Computed defect formation energy, outward shift of the neighbours and maximum shift of a host atom across point defects in crystals that contain nitrogen

The table lists defect formation energy, outward shift of the neighbours and maximum shift of a host atom for 10 point defects in crystals that contain nitrogen. All values were obtained from PBE calculations in Quantum ESPRESSO 7.5.

```
crystal,crystal structure,defect,defect formation energy (eV),mean outward shift of neighbours (Å),max. shift of a host atom (Å)
InAlN2,P3m1,"Al-on-In antisite, cell of 36 atoms",-3.2,-0.200,0.220
Hf3CN2,P-3m1,"C-on-N antisite, +0.8% biaxial strain in the (0001) plane, cell of 24 atoms",1.2,-0.016,0.021
Nb2VCN2,I4/mmm,"Nb vacancy, cell of 29 atoms",1.2,0.011,0.158
TiNb2Mo2N5,P3m1,"Nb vacancy (site 2 of 2), cell of 39 atoms",1.6,0.068,0.089
GaIn3N4,Pm,"N vacancy (site 3 of 8), cell of 31 atoms",2.0,0.067,0.295
TaNO,P2_1/c,"N vacancy, cell of 23 atoms",2.7,0.009,0.100
YSc2InN4,I-4m2,"In vacancy, cell of 31 atoms",4.0,0.110,0.115
TaNbN2,P-6m2,"N vacancy, cell of 35 atoms",4.5,0.011,0.014
HfTiCN,R3m,"Hf vacancy, cell of 27 atoms",5.1,0.089,0.109
YSc2N3,C2/m,"Y vacancy, cell of 23 atoms",8.9,0.101,0.131
```

Where the outward shift of the neighbours is larger, the defect formation energy is usually higher too. Compared with the N vacancy in TaNbN2, the Nb vacancy in TiNb2Mo2N5 has a larger outward shift of the neighbours (0.068 Å versus 0.011 Å) and yet a lower defect formation energy (1.6 eV versus 4.5 eV). With 8.9 eV, the defect formation energy of the Y vacancy in YSc2N3 is the highest in the set. At the other end, the Al-on-In antisite in InAlN2 has -3.2 eV.